The table lists the Debye temperature and shear modulus of 8 crystals of space group Pm-3m, calculated with PET-MAD-S 1.6 in UPET.

| crystal | elastic Debye temperature (K) | shear modulus (GPa) |
|---|---|---|
| CaB6 | 925.97 | 90.9 |
| SrB6 | 832.03 | 106.3 |
| BaB6 | 752.02 | 112.7 |
| HfTa3C4 | 482.56 | 151.4 |
| Sr3CdF8 | 346.35 | 31.6 |
| Sn3PbF8 | 251.57 | 21.8 |
| SnPb3Se4 | 187.77 | 22.8 |
| La4MgIn3Ag8 | 117.87 | 7.8 |

Ranking the crystals by Debye temperature and by shear modulus gives broadly similar orders, with a higher Debye temperature usually meaning a higher shear modulus. CaB6 departs from this tendency: its Debye temperature is higher than that of HfTa3C4 (925.97 K against 482.56 K), yet its shear modulus is lower (90.9 GPa against 151.4 GPa). Of all entries, CaB6 reaches the highest Debye temperature (925.97 K), while La4MgIn3Ag8 shows the lowest (117.87 K). Among the 3 crystals that contain boron, the mean Debye temperature is 836.67 K, against 277.22 K for all other entries.